**Mean nearest-neighbour distance, density, maximum zone-centre phonon frequency without LO shift and minimum optical phonon frequency of crystals that contain aluminium**

Using PET-MAD-S 1.6 in UPET 0.3.1, the mean nearest-neighbour distance, density, maximum zone-centre phonon frequency without LO shift and minimum optical phonon frequency were calculated for 9 crystals that contain aluminium, and the results are tabulated below.

| crystal | structure | mean nearest-neighbour distance (Å) | density (g/cm³) | max. phonon at Γ, no LO shift (cm⁻¹) | min. optical phonon at Γ (cm⁻¹) |
|---|---|---|---|---|---|
| Sc3AlGa2N6 | C2/m | 2.063 | 5.22 | 740.59 | 24.9 |
| Li2AlTl | Heusler | 2.842 | 5.76 | 337.06 | 126.8 |
| ScAl2GaN4 | P2/m | 2.061 | 5.03 | 754.65 | 154.2 |
| Sc2Nb2Al3 | P6/mmm | 2.725 | 4.65 | 436.07 | 141.5 |
| Ti3AlGe | Pm-3m | 2.523 | 3.99 | 491.60 | -130.6 |
| Sc2AlInN4 | P4mm | 2.121 | 5.45 | 762.39 | -181.2 |
| AlIn2Sb2P | I-4m2 | 2.632 | 4.92 | 321.70 | 50.3 |
| YAlIn2N4 | Cm | 2.040 | 5.66 | 676.74 | 96.7 |
| Al3BiAs2 | P3m1 | 2.507 | 4.72 | 361.62 | 48.3 |

The maximum zone-centre phonon frequency without LO shift of Sc2AlInN4 is the highest in the table, at 762.39 cm⁻¹, and that of AlIn2Sb2P the lowest, at 321.70 cm⁻¹. The maximum zone-centre phonon frequency without LO shift and the mean nearest-neighbour distance broadly run in opposite directions: crystals with a higher maximum zone-centre phonon frequency without LO shift generally have a smaller mean nearest-neighbour distance. Sc2AlInN4 and YAlIn2N4 run against this: Sc2AlInN4 has the higher maximum zone-centre phonon frequency without LO shift (762.39 cm⁻¹ against 676.74 cm⁻¹), yet its mean nearest-neighbour distance is larger, 2.121 Å against 2.040 Å. Averaged over the 4 crystals that contain nitrogen, the maximum zone-centre phonon frequency without LO shift is 733.59 cm⁻¹. The remaining crystals average 389.61 cm⁻¹.

The table gives phonon frequencies. Imaginary frequencies appear as negative values and show that the structure is not stable in this form. Such calculations cannot confirm that all of these crystals can be made. Some have so far existed only on paper.